### Crystals that contain nitrogen: density and volume per atom

The values of density and volume per atom shown here for 9 crystals that contain nitrogen were obtained from calculations with PBE, run in VASP 6.6.1. The mean atomic mass depends only on the formula of a crystal and is therefore not part of the calculated results.

```
crystal	structure	density (g/cm³)	mean atomic mass (u)	volume per atom (Å³)
La2AsN	R-3m	6.44	91.69	23.64
Ga3As2N	I-4m2	5.40	62.17	19.12
Ca3TiN	P6/mmm	1.84	36.42	32.86
Al2GaN3	I-4m2	4.16	27.62	11.02
ZrNb2N3	P-3m1	7.86	53.18	11.24
Al3N2	R-3m	3.62	21.79	10.01
Sc2GaN3	P6mm	4.32	33.61	12.91
Hf4N	Pm-3m	13.21	145.59	18.30
LiGe4N3	P-3m1	5.26	42.44	13.40
```

On the whole, density and mean atomic mass rise together in this table: where the density is higher, the mean atomic mass is mostly higher too. The comparison of Al2GaN3 with Ca3TiN runs against the tendency: the density of Al2GaN3 is higher (4.16 g/cm³ against 1.84 g/cm³), whereas its mean atomic mass is lower (27.62 u against 36.42 u). Ca3TiN is less dense than Al2GaN3 even though its atoms are heavier on average. The reason is that the volume per atom of Ca3TiN is 32.86 Å³, compared with 11.02 Å³ for Al2GaN3, and in the ratio that defines density this larger volume wins out. Among these crystals, Hf4N has the highest density, 13.21 g/cm³, and Ca3TiN has the lowest, 1.84 g/cm³.